**Lattice parameter b, band gap and lattice parameter a for a set of crystals of space group Ama2 that contain nitrogen**

Calculations with PBEsol in VASP 6.6.1 gave the lattice parameter b, band gap and lattice parameter a of the 6 crystals of space group Ama2 that contain nitrogen in this table. Some of these crystals exist only on paper, and calculations like these do not show which can be made.

```
crystal     b (Å)  band gap (eV)   a (Å)
NbVN2      9.9313           0.00  5.3190
Ta3CN2     9.0022           0.00  5.8222
Ga4As2PN   7.5401           0.36  7.5391
Mg2SiSnN4  6.6825           0.81  6.6642
SrTaNO2    8.1472           1.11  8.0125
ScAl2InN4  6.6497           2.23  6.5834
```

As a tendency, the lattice parameter b is smaller where the band gap is larger. SrTaNO2 and Ga4As2PN go against it. Although the band gap of SrTaNO2 (1.11 eV) is larger than that of Ga4As2PN (0.36 eV), its lattice parameter b (8.1472 Å) is larger than the 7.5401 Å of Ga4As2PN.